# Calculated substitution energy, change in volume per atom and gap between filled and empty levels of point defects in crystals that contain calcium

The table below gathers 9 point defects in crystals that contain calcium and gives their substitution energy, change in volume per atom and gap between filled and empty levels, all calculated with r2SCAN+rVV10 in the unnamed plane-wave code.

```
crystal    crystal structure                      defect  substitution energy (eV)  change in volume (%)  gap between filled and empty levels (eV)
Ca2SiO4               I4/mmm  Se-doped, cell of 35 atoms                     8.245                 8.393                                     4.505
CaV2O6                  C2/m   S-doped, cell of 54 atoms                     2.826                 3.674                                     2.281
CaF2                fluorite   S-doped, cell of 48 atoms                     7.627                 3.388                                     0.000
CaAl2O4               P2_1/m  Hg-doped, cell of 56 atoms                    11.174                 3.158                                     0.824
CaP                    P-62m  Pb-doped, cell of 36 atoms                     2.609                 2.448                                     0.000
CaWO4                 I4_1/a  Bi-doped, cell of 48 atoms                     7.004                 0.619                                     0.000
CaSc2O4                 Cmcm   Y-doped, cell of 42 atoms                    −0.393                −0.304                                     0.000
Ca2SnO4                 Pbam   V-doped, cell of 28 atoms                    −2.000                −2.196                                     1.508
CaMo2PbO8                I-4  Ta-doped, cell of 24 atoms                    −0.933                −3.528                                     0.000
```

There is a general trend linking the two properties. Crystals whose change in volume per atom is larger mostly have a substitution energy that is higher too. S-doped CaV2O6 and Hg-doped CaAl2O4 go against the tendency: S-doped CaV2O6 has the larger change in volume per atom of the two (3.674 % against 3.158 %), while its substitution energy is lower (2.826 eV against 11.174 eV). Ta-doped CaMo2PbO8 has the smallest change in volume per atom in the table (−3.528 %), and Se-doped Ca2SiO4 the largest (8.393 %).